**Table of mean nearest-neighbour distance and effective electron mass for sheets that contain sulfur**

Calculated data: mean nearest-neighbour distance and effective electron mass of 8 sheets that contain sulfur. Method: r2SCAN+D3(BJ). Program: VASP.

```
crystal            form  mean nearest-neighbour distance (Å)  electron mass (mₑ)
In4Te2SeS      2 layers                               2.6986                0.19
Ga2TeS         2 layers                               2.4620                0.21
Ga4SeS3        2 layers                               2.3470                0.24
Hf2Se3S    single layer                               2.6113                0.38
WMoSeS3    single layer                               2.4197                0.40
WMoTe2S2       2 layers                               2.5129                0.47
GaS        single layer                               2.3270                0.52
Sb2S2O         2 layers                               2.2796                0.93
```

There is a tendency here. Crystals with a larger effective electron mass usually have a smaller mean nearest-neighbour distance. An example that breaks the trend is WMoTe2S2, whose effective electron mass of 0.47 mₑ is larger than the 0.24 mₑ of Ga4SeS3, but whose mean nearest-neighbour distance of 2.5129 Å is larger than the 2.3470 Å of Ga4SeS3. The mean nearest-neighbour distance of In4Te2SeS is 2.6986 Å, the largest here. The mean nearest-neighbour distance of Sb2S2O is 2.2796 Å, the smallest here.